# Maximum zone-centre phonon frequency without LO shift and volume per atom of crystals that contain aluminium

For 11 crystals that contain aluminium, the maximum zone-centre phonon frequency without LO shift and volume per atom were calculated with SevenNet-l3i5, using SevenNet. The results are given in the following table.

| crystal | max. phonon at Γ, no LO shift (cm⁻¹) | volume per atom (Å³) |
|---|---|---|
| Sc2AlSb3 (P-6m2) | 214.3 | 25.807 |
| Al10CuPt4 (I4/mmm) | 256.9 | 17.262 |
| Al2InSb3 (I-4m2) | 276.7 | 32.291 |
| AlIn2SbAs2 (Imm2) | 317.0 | 29.789 |
| Al4CoIr2 (R-3m) | 317.4 | 14.682 |
| Al2Co3Ru3 (P-6m2) | 319.4 | 12.831 |
| CaAl2Ga2 (C2/m) | 364.1 | 20.997 |
| Al4P2TeSe (Fmm2) | 419.8 | 21.888 |
| YSc4AlN6 (C2/m) | 676.9 | 11.649 |
| ScAl3O6 (R3) | 699.5 | 9.460 |
| ScAlBi2O6 (P4/mmm) | 777.9 | 12.195 |

Of all entries, Al2InSb3 has the largest volume per atom (32.291 Å³) and ScAl3O6 the smallest (9.460 Å³). In general, the maximum zone-centre phonon frequency without LO shift is lower where the volume per atom is larger. One departure from this concerns Al4P2TeSe and Al4CoIr2. Although the volume per atom of Al4P2TeSe is larger, at 21.888 Å³ against 14.682 Å³, its maximum zone-centre phonon frequency without LO shift is higher, at 419.8 cm⁻¹ against 317.4 cm⁻¹. For the 3 entries that contain antimony, the mean volume per atom comes to 29.296 Å³. The rest of the table averages 15.120 Å³.